Formation energy, net spin moment per atom and volume per atom of crystals that contain nickel

Using VASP 6.6.1 with PBE, I obtained formation energy, net spin moment per atom and volume per atom for 10 crystals that contain nickel. These are listed in the table.

```
crystal               formation energy (eV/atom)  net moment per atom (μB)  volume per atom (Å³)
Lu3Ga10Ni (Cm)                            −0.439                      0.00                  18.2
Fe5CoNi4 (C2/m)                           −0.043                      1.70                  11.3
La3Ni3Si7 (Amm2)                          −0.764                      0.00                  17.6
Fe2Ni (cubic Laves)                        0.171                      1.65                  11.7
NiMo2B (I-4)                              −0.212                      0.00                  11.9
CdNi4HgO8 (I-4m2)                         −0.726                      0.28                  11.4
LaZn3Ni8 (I4_1/amd)                       −0.214                      0.00                  13.4
Hf2Ni3Si4 (Cmce)                          −0.749                      0.00                  13.6
Nb4Ni4Ge7 (I4/mmm)                        −0.372                      0.00                  14.6
LaCo4Ni6Ge2 (P4/nmm)                      −0.203                      0.53                  13.0
```

The largest value of volume per atom in this set, 18.2 Å³, is that of Lu3Ga10Ni. The smallest, 11.3 Å³, is that of Fe5CoNi4. The volume per atom and the net spin moment per atom tend to move in opposite directions: a larger volume per atom usually comes with a smaller net spin moment per atom.

An exception is Fe2Ni: its volume per atom (11.7 Å³) is larger than that of CdNi4HgO8 (11.4 Å³), yet its net spin moment per atom (1.65 μB) is larger than that of CdNi4HgO8 (0.28 μB). The volume per atom hardly separates Fe2Ni from NiMo2B (11.7 Å³ against 11.9 Å³). The net spin moment per atom, however, does: 1.65 μB for Fe2Ni, 0.00 μB for NiMo2B.